### Table of maximum gap near the Fermi level, maximum atomic spin moment and maximum shift of a host atom for point defects in crystals that contain silicon

All values of maximum gap near the Fermi level, maximum atomic spin moment and maximum shift of a host atom in this table come from PBE calculations performed with Quantum ESPRESSO 7.5 on 7 point defects in crystals that contain silicon.

```
crystal    crystal structure                                                               defect  max. gap near the Fermi level (eV)  max. spin moment of an atom (μB)  max. shift of a host atom (Å)
SiC                    I-4m2  Si vacancy, +1% biaxial strain in the (001) plane, cell of 31 atoms                                 0.3                               0.2                           0.19
Si3Ge3N8                  Cc                           Si vacancy (site 1 of 3), cell of 27 atoms                                 2.2                               0.6                           0.34
Si3N4                   P31c                            N vacancy (site 2 of 4), cell of 27 atoms                                 2.4                               0.1                           0.07
TiSiO4                   I-4                                         Ti vacancy, cell of 23 atoms                                 2.6                               0.6                           0.53
Hf2SiGeO8                I-4                           Hf vacancy (site 1 of 2), cell of 23 atoms                                 3.6                               0.6                           0.46
LaScSi2O7                 C2                                    La interstitial, cell of 34 atoms                                 4.0                               0.4                           1.76
RbAlSiO4                P6_3                                         Rb vacancy, cell of 41 atoms                                 4.6                               0.1                           0.15
```

There is a general tendency for the maximum atomic spin moment to be larger where the maximum shift of a host atom is larger. An exception is the La interstitial in LaScSi2O7: its maximum shift of a host atom (1.76 Å) is larger than that of the Si vacancy in Si3Ge3N8 (0.34 Å), yet its maximum atomic spin moment, 0.4 μB, is smaller than that of the Si vacancy in Si3Ge3N8 (0.6 μB). The smallest maximum shift of a host atom is found for the N vacancy in Si3N4 (0.07 Å), the largest maximum shift of a host atom for the La interstitial in LaScSi2O7 (1.76 Å).